## Elastic constant C44, Debye temperature, volume per atom and Young's modulus of crystals that contain rhodium

This table holds elastic constant C44, Debye temperature, volume per atom and Young's modulus for 7 crystals that contain rhodium. The calculations used MACE-MPA-0 as implemented in MACE 0.3.16.

<table>
<tr><th>crystal</th><th>structure</th><th>C44 (GPa)</th><th>elastic Debye temperature (K)</th><th>volume per atom (Å³)</th><th>Young's modulus (GPa)</th></tr>
<tr><td>Cu3Rh</td><td>R-3m</td><td>55.4</td><td>365.49</td><td>12.807</td><td>165</td></tr>
<tr><td>PdRh2O4</td><td>spinel</td><td>22.9</td><td>204.63</td><td>12.143</td><td>41</td></tr>
<tr><td>NiRhRu2</td><td>P3m1</td><td>108.7</td><td>486.22</td><td>13.309</td><td>350</td></tr>
<tr><td>NiRh2Ru</td><td>P3m1</td><td>99.5</td><td>455.81</td><td>13.317</td><td>313</td></tr>
<tr><td>Al3NiRhRu</td><td>P4mm</td><td>107.3</td><td>531.36</td><td>13.090</td><td>263</td></tr>
<tr><td>CoRh</td><td>WC type</td><td>97.7</td><td>473.34</td><td>12.894</td><td>299</td></tr>
<tr><td>NbRh3</td><td>Cu3Au type</td><td>158.1</td><td>471.60</td><td>14.955</td><td>350</td></tr>
</table>

The volume per atom is largest for NbRh3, with 14.955 Å³, and smallest for PdRh2O4, with 12.143 Å³. Crystals with a larger volume per atom mostly have a higher Young's modulus as well.

The trend fails for NiRh2Ru and NiRhRu2. NiRh2Ru has the larger volume per atom of the two, 13.317 Å³ against 13.309 Å³. Still, its Young's modulus is lower, at 313 GPa against 350 GPa. The volume per atom of Cu3Rh is 12.807 Å³, close to the 12.894 Å³ of CoRh. Yet the Young's modulus is 165 GPa for Cu3Rh and 299 GPa for CoRh.